We calculated band gap, volume per atom and density for 9 crystals of space group P6_222 with r2SCAN+D3(BJ), running the unnamed code. The values follow.

```
crystal  band gap (eV)  volume per atom (Å³)  density (g/cm³)
TiO2               3.9                 19.55              2.3
MoSi2              0.1                 13.10              6.4
ZnSe               1.3                 20.24              5.9
ZnS                2.2                 17.45              4.6
SiO2               6.3                 13.57              2.5
GeO2               4.1                 16.23              3.6
SnO2               2.6                 22.55              3.7
VSi2               0.0                 12.26              4.8
CO2                7.1                  7.99              3.0
```

Where the density is higher, the band gap is mostly smaller. The tendency fails for CO2 and TiO2: density 3.0 g/cm³ against 2.3 g/cm³, band gap 7.1 eV against 3.9 eV. The crystal with the higher density, CO2, has the larger band gap.

At the ends of the band gap range stand VSi2, with 0.0 eV, and CO2, with 7.1 eV. Mean band gap: 4.8 eV for the 5 crystals that contain oxygen, 0.9 eV for the others.